# Crystals of space group Fmmm: computed formation energy, mean nearest-neighbour distance and density

The table below covers 11 crystals of space group Fmmm. Its columns give the formation energy, mean nearest-neighbour distance and density. None of these values was measured. They come from PET-OMAD-S calculations in UPET. The mean atomic mass is listed for comparison. It is worked out from the formula alone.

```
crystal      formation energy (eV/atom)  mean atomic mass (u)  mean nearest-neighbour distance (Å)  density (g/cm³)
In3Ru2Pb                           0.07                125.63                                2.752            9.757
Ta2W3                             −0.02                182.68                                2.736           18.478
Mg3W2                              0.45                 88.12                                2.733            8.470
Nb2Mo                             −0.04                 93.92                                2.731            9.322
AgW6                               0.17                172.99                                2.713           18.156
Ta2Mo                             −0.06                152.62                                2.712           15.083
GaTlTeSe                          −0.42                120.17                                2.709            7.231
AlW2                               0.04                131.55                                2.686           14.279
ZrTa3Si2Ge2                       −0.30                104.44                                2.627           10.536
Cs3KPd2Cl8                        −1.44                 66.73                                2.612            3.244
VW2Si6                            −0.48                 65.24                                2.569            8.258
```

Compare the formation energy with the mean nearest-neighbour distance. On the whole, a higher formation energy comes with a larger mean nearest-neighbour distance. AgW6 and Ta2W3 break the pattern. AgW6 has the higher formation energy, at 0.17 eV/atom against −0.02 eV/atom. Its mean nearest-neighbour distance, 2.713 Å, is smaller than the 2.736 Å of Ta2W3.

Mg3W2 against In3Ru2Pb breaks the tendency too. The formation energy is 0.45 eV/atom for Mg3W2 and 0.07 eV/atom for In3Ru2Pb, so Mg3W2 has the higher formation energy. Even so, Mg3W2 has the smaller mean nearest-neighbour distance, with 2.733 Å against 2.752 Å. In3Ru2Pb has the largest mean nearest-neighbour distance in the table, at 2.752 Å. VW2Si6 has the smallest mean nearest-neighbour distance, at 2.569 Å.